## A table of formation energy, mean nearest-neighbour distance and band gap for crystals that contain oxygen

The table below lists the formation energy, mean nearest-neighbour distance and band gap of 10 crystals that contain oxygen, all calculated with LDA in the unnamed code.

| crystal | formation energy (eV/atom) | mean nearest-neighbour distance (Å) | band gap (eV) |
|---|---|---|---|
| CaZr2PbO6 (P4/mmm) | -3.08 | 2.2003 | 2.9 |
| BaZr2PbO6 (Pmm2) | -3.21 | 2.1617 | 3.4 |
| SrHfO3 (P4/mbm) | -3.69 | 2.1559 | 3.6 |
| TaPb2BiO6 (I4/m) | -1.96 | 2.1271 | 1.2 |
| Zr3SiO8 (P4/mmm) | -3.24 | 2.1170 | 0.7 |
| PbTiO3 (cubic perovskite) | -2.62 | 2.1029 | 1.5 |
| TiIrO4 (Cmmm) | -2.22 | 1.9513 | 0.0 |
| AlO (zinc blende) | -2.00 | 1.9260 | 0.0 |
| Ta2O5 (Pmmn) | -3.14 | 1.9168 | 2.2 |
| V2IrRuO8 (P2/m) | -1.96 | 1.8883 | 0.0 |

Where the mean nearest-neighbour distance is larger, the band gap tends to be larger too. Compare Zr3SiO8 with Ta2O5. The mean nearest-neighbour distance is larger for Zr3SiO8, 2.1170 Å against 1.9168 Å, and still the band gap of Zr3SiO8 is smaller: 0.7 eV against 2.2 eV. The mean nearest-neighbour distance barely separates AlO (1.9260 Å) from Ta2O5 (1.9168 Å). The band gap does, with 0.0 eV against 2.2 eV.

Whether every one of these crystals can be made is a question such calculations leave open. Some exist only on paper.